Results for films that contain potassium: ionisation energy, band gap and surface energy

The table gives ionisation energy, band gap and surface energy for 9 films that contain potassium, calculated with PBEsol in VASP.

```json
[
  {"crystal": "CsKBr2(11-20)", "crystal structure": "P-3m1", "film": "9.4 Å", "ionisation energy (eV)": 5.8, "band gap (eV)": 4.06, "surface energy (J/m²)": 0.2},
  {"crystal": "KSbS2(001)", "crystal structure": "C2/c", "film": "11.7 Å", "ionisation energy (eV)": 4.7, "band gap (eV)": 1.22, "surface energy (J/m²)": 0.2},
  {"crystal": "K2S(111)", "crystal structure": "antifluorite", "film": "4.2 Å", "ionisation energy (eV)": 3.2, "band gap (eV)": 1.98, "surface energy (J/m²)": 0.2},
  {"crystal": "KAgSiO3(001)", "crystal structure": "C2/c", "film": "7.5 Å", "ionisation energy (eV)": 5.2, "band gap (eV)": 2.28, "surface energy (J/m²)": 0.3},
  {"crystal": "RbKS3(100)", "crystal structure": "Cmc2_1", "film": "11.0 Å", "ionisation energy (eV)": 4.7, "band gap (eV)": 1.42, "surface energy (J/m²)": 0.3},
  {"crystal": "K2Na3Cl5(100)", "crystal structure": "I4/mmm", "film": "6.3 Å", "ionisation energy (eV)": 5.8, "band gap (eV)": 4.08, "surface energy (J/m²)": 0.3},
  {"crystal": "KNaLi2Te2(110)", "crystal structure": "Pmma", "film": "9.3 Å", "ionisation energy (eV)": 4.3, "band gap (eV)": 2.05, "surface energy (J/m²)": 0.4},
  {"crystal": "KNaF2(11-20)", "crystal structure": "R-3m", "film": "3.5 Å", "ionisation energy (eV)": 6.1, "band gap (eV)": 5.04, "surface energy (J/m²)": 0.4},
  {"crystal": "KTi2AlO6(110)", "crystal structure": "Amm2", "film": "4.3 Å", "ionisation energy (eV)": 6.3, "band gap (eV)": 3.23, "surface energy (J/m²)": 0.6}
]
```

On the whole, the band gap is larger where the ionisation energy is higher. Not every pair follows the tendency. KSbS2(001) has a higher ionisation energy than K2S(111) (4.7 eV and 3.2 eV), but its band gap is smaller (1.22 eV and 1.98 eV). Mean band gap: 1.54 eV for the 3 crystals that contain sulfur, 3.46 eV for the rest. At the top of the range in band gap stands KNaF2(11-20), with 5.04 eV. At the bottom stands KSbS2(001), with 1.22 eV.